Density and lattice parameter a for crystals of space group Pmn2_1 that contain silicon

The table below lists the density and lattice parameter a of 8 crystals of space group Pmn2_1 that contain silicon, calculated with SCAN in VASP 6.6.1.

```
crystal,density (g/cm³),a (Å)
HfTiSiC,7.794,3.0672
Ti2NiPtSi2,8.221,3.7088
NbSiSnC,6.625,3.0966
SiSnPbC,7.440,3.1824
TiSiO4,4.269,2.8117
TiPtSiGe,9.166,3.6119
SnSiO4,5.931,2.9533
ZrSiO4,4.953,3.0029
```

As a rule, though not without exceptions, a larger lattice parameter a goes together with a higher density in this table. One departure from the trend: Ti2NiPtSi2 has a larger lattice parameter a than TiPtSiGe (3.7088 Å versus 3.6119 Å), while its density is lower (8.221 g/cm³ versus 9.166 g/cm³). The largest lattice parameter a in the table belongs to Ti2NiPtSi2 (3.7088 Å), and the smallest to TiSiO4 (2.8117 Å). For the 3 crystals that contain oxygen, the lattice parameter a averages 2.9226 Å. The remaining crystals average 3.3334 Å.